Table of surface energy and mean nearest-neighbour distance for films with (11-20) faces

For 9 films with (11-20) faces I calculated the surface energy and mean nearest-neighbour distance with PET-OMat-S, running the calculations in UPET 0.3.1. The results are in the table that follows.

```
crystal           crystal structure   film  surface energy (J/m²)  mean nearest-neighbour distance (Å)
CdPbTeSe(11-20)                 R3m  6.5 Å                  0.155                                2.782
TaWMo(11-20)                   P3m1  6.8 Å                  2.858                                2.678
CdSiTeC(11-20)                  R3m  3.9 Å                  0.344                                2.046
NaCrS2(11-20)                  R-3m  7.1 Å                  0.721                                2.437
MgGeN2(11-20)                   R3m  9.6 Å                  1.124                                1.872
ZnHgBiBr(11-20)                P3m1  9.4 Å                  0.048                                2.697
TiV3Al2C2(11-20)               P3m1  4.4 Å                  2.568                                2.138
AlBSbN(11-20)                  P3m1  6.8 Å                  0.201                                1.786
Al3CoAu(11-20)                 P3m1  4.1 Å                  1.274                                2.455
```

The largest mean nearest-neighbour distance in the table belongs to CdPbTeSe(11-20), at 2.782 Å, and the smallest to AlBSbN(11-20), at 1.786 Å. There is no clear tendency linking the mean nearest-neighbour distances and the surface energies of these crystals. In mean nearest-neighbour distance, TaWMo(11-20) and ZnHgBiBr(11-20) are nearly twins (2.678 Å and 2.697 Å). In surface energy they are not, with 2.858 J/m² for TaWMo(11-20) and 0.048 J/m² for ZnHgBiBr(11-20).